Computed bulk modulus, volume per atom and linear thermal expansion coefficient at 300 K for crystals of two elements

We consider 9 crystals of two elements. Their bulk modulus, volume per atom and linear thermal expansion coefficient at 300 K were calculated at the r2SCAN level with VASP 6.6.1 and are listed in the table.

| crystal | structure | bulk modulus (GPa) | volume per atom (Å³) | linear thermal expansion at 300 K (×10⁻⁶/K) |
|---|---|---|---|---|
| HgSe | P3_221 | 16 | 27.84 | 24.44 |
| AlNi | Pmmn | 170 | 11.86 | 10.58 |
| TaAl | Cmmm | 168 | 16.55 | 7.15 |
| GaSb | wurtzite | 54 | 28.82 | 6.56 |
| TaMo | Cmmm | 237 | 16.75 | 5.56 |
| ZrB2 | P6/mmm | 243 | 10.29 | 4.84 |
| InP | P4_2/mnm | 63 | 27.12 | 4.24 |
| AlAs | P4_2/mnm | 70 | 23.94 | 4.05 |
| Si3Ge | Fmm2 | 83 | 21.85 | 3.07 |

Of all entries, ZrB2 shows the highest bulk modulus and HgSe the lowest, at 243 GPa and 16 GPa respectively. As a rule, though not without exceptions, the crystals with the higher bulk moduli show the smaller volumes per atom. Compared with HgSe, GaSb has a higher bulk modulus (54 GPa versus 16 GPa) but a volume per atom that is larger (28.82 Å³ versus 27.84 Å³), contrary to the general tendency.